In the table, 14 crystals that contain selenium are listed together with their volume per atom and band gap, obtained from r2SCAN calculations performed in VASP 6.6.1. Mean atomic masses were derived from the formulas and are not outputs of the calculations.

\begin{tabular}{lrrrr}
\hline
crystal & structure & volume per atom (Å³) & band gap (eV) & mean atomic mass (u) \\
\hline
MgCd3SeS3 & R3m & 25.5 & 1.909 & 67 \\
TaCu3Se2S2 & Cmm2 & 21.7 & 1.886 & 74 \\
YSe & rock salt & 23.9 & 0.000 & 84 \\
Pb5SeS4 & I4/mmm & 27.0 & 0.623 & 124 \\
Ti3Se4 & C2/m & 20.4 & 0.000 & 66 \\
ZnCu2GeSe2S2 & Pmn2\_1 & 20.1 & 0.635 & 61 \\
CdAu2GeSe4 & Amm2 & 26.4 & 0.000 & 112 \\
ZnBe3Se4 & P-43m & 18.6 & 3.169 & 51 \\
ZrHfSe4 & P2\_1/m & 23.4 & 0.940 & 98 \\
Sn4Se3S & Pm-3m & 26.3 & 0.000 & 93 \\
SnPb5Se3S3 & C2/m & 27.7 & 0.410 & 124 \\
HfSiSe4 & I4\_1/amd & 24.5 & 1.099 & 87 \\
GaAgSeS & I2\_12\_12\_1 & 23.1 & 1.221 & 72 \\
Ca2MgSe3 & Immm & 24.3 & 2.759 & 57 \\
\hline
\end{tabular}

A broad positive relation between volume per atom and mean atomic mass is observed: a larger volume per atom mostly goes with a higher mean atomic mass. This does not hold for MgCd3SeS3 compared with ZrHfSe4. With a larger volume per atom, 25.5 Å³ versus 23.4 Å³, MgCd3SeS3 nonetheless has a lower mean atomic mass, 67 u versus 98 u. Similarly, the results for Ca2MgSe3 and TaCu3Se2S2 do not fit the tendency. With 24.3 Å³ and 21.7 Å³, respectively, the volume per atom is larger for Ca2MgSe3, but the mean atomic mass of Ca2MgSe3, 57 u, is lower than that of TaCu3Se2S2, 74 u. A comparison of HfSiSe4 and Ca2MgSe3 shows that a similar volume per atom (24.5 Å³, 24.3 Å³) does not imply a similar mean atomic mass (87 u, 57 u). Some of these crystals exist only on paper, and calculations of this kind do not indicate whether the others can be made.